Below are calculated values of the Fermi velocity and mean nearest-neighbour distance for 7 crystals of space group P6_3/mmc, obtained with LDA in VASP. The mean atomic mass needs no calculation, as it follows from the formula alone.

| crystal | mean atomic mass (u) | mean Fermi velocity (×10⁵ m/s) | mean nearest-neighbour distance (Å) |
|---|---|---|---|
| Au | 196.97 | 13.0 | 2.8481 |
| BiI | 167.94 | 5.0 | 3.1257 |
| HgTe | 164.09 | 3.7 | 2.7921 |
| Ag | 107.87 | 13.6 | 2.8314 |
| Cu | 63.55 | 10.0 | 2.4921 |
| Co | 58.93 | 2.9 | 2.4130 |
| Al | 26.98 | 13.0 | 2.8175 |

On the whole, crystals with a higher mean atomic mass also tend to have a larger mean nearest-neighbour distance, although the trend is not without exceptions. A counterexample is Cu, whose mean atomic mass (63.55 u) is higher than that of Al (26.98 u) but whose mean nearest-neighbour distance (2.4921 Å) is smaller than the value for Al (2.8175 Å).